**Table of density and volume per atom for crystals of four elements**

Here we look at 8 crystals of four elements. The table shows their density and volume per atom. We calculated these values with r2SCAN, using VASP 6.6.1.

```
crystal      structure  density (g/cm³)  volume per atom (Å³)
In5SbAs3P           Cm            5.420                 29.15
Ga3InSb2As2       Fmm2            5.482                 27.16
Al2InBAs4         P3m1            4.527                 21.98
Zr2HfTiSi4        P2_1            6.444                 16.79
Al5NiCuRu3          Pm            7.204                 12.92
Al2NiCuRu2        P4mm            8.322                 12.58
TaNbCo5Ru         Pmm2           11.395                 12.20
Hf4TiNbN6         P3m1           11.729                 11.08
```

A pattern appears when we sort by density. As the density becomes higher, the volume per atom mostly becomes smaller. Some crystals may break the pattern. Be careful with this trend. For In5SbAs3P, the density is 5.420 g/cm³ and the volume per atom is 29.15 Å³. For Al2InBAs4, the density is 4.527 g/cm³ and the volume per atom is 21.98 Å³. Here the higher density comes with a volume per atom that is larger.

The atoms of In5SbAs3P have a mean mass of 95.16 u. For Al2InBAs4, the mean mass is 59.91 u. This difference makes In5SbAs3P the denser crystal. It does so even though In5SbAs3P has the larger volume per atom. Density is simply mean atomic mass divided by volume per atom. Which crystal has the largest volume per atom? The answer is In5SbAs3P, with 29.15 Å³. The smallest volume per atom is found for Hf4TiNbN6, with 11.08 Å³.